### A table of electron affinity and band gap for films that contain tellurium

Here we have 10 films that contain tellurium, and for each one the table lists the electron affinity and band gap, all calculated with PBE+D3 in CP2K 2026.2. These calculations start from structures relaxed earlier with another method, namely PBE.

| crystal | crystal structure | film | electron affinity (eV) | band gap (eV) |
|---|---|---|---|---|
| Cd5Te4S(11-20) | R3m | 4.6 Å | 3.5 | 2.07 |
| Zn3Te2Se(10-10) | – | 11 Å, Se at the surface | 4.1 | 1.39 |
| Bi3SbTe5Se(010) | Cm | 4.3 Å | 3.5 | 1.47 |
| ZnCdTeSe(11-20) | R3m | 4.4 Å | 3.3 | 2.15 |
| Zn3Te2O(10-10) | – | 11 Å, O at the surface | 4.6 | 0.58 |
| Zn6Cd2TeS7(11-20) | – | 8 Å, Te at the surface | 3.6 | 2.26 |
| Cd5Te2Se2S(11-20) | R3m | 6.7 Å | 3.9 | 1.49 |
| Si5Te2O8(001) | – | 9 Å, Te at the surface | 4.0 | 1.52 |
| Sb4Te3Se3(110) | C2/m | 7.0 Å | 4.1 | 0.85 |
| CuBiTeSe(010) | Pmc2_1 | 4.4 Å | 3.8 | 0.80 |

There's a trend here: go to a larger band gap and the electron affinity tends to be smaller. Take Zn3Te2Se(10-10) and CuBiTeSe(010), though. The band gap of Zn3Te2Se(10-10) is larger, 1.39 eV to 0.80 eV, but its electron affinity, at 4.1 eV, is larger than the 3.8 eV of CuBiTeSe(010). Nothing in the table has an electron affinity above that of Zn3Te2O(10-10), 4.6 eV, or below that of ZnCdTeSe(11-20), 3.3 eV. Here's one grouping: 4 crystals that contain cadmium, with a mean electron affinity of 3.6 eV, and the others, with a mean of 4.0 eV.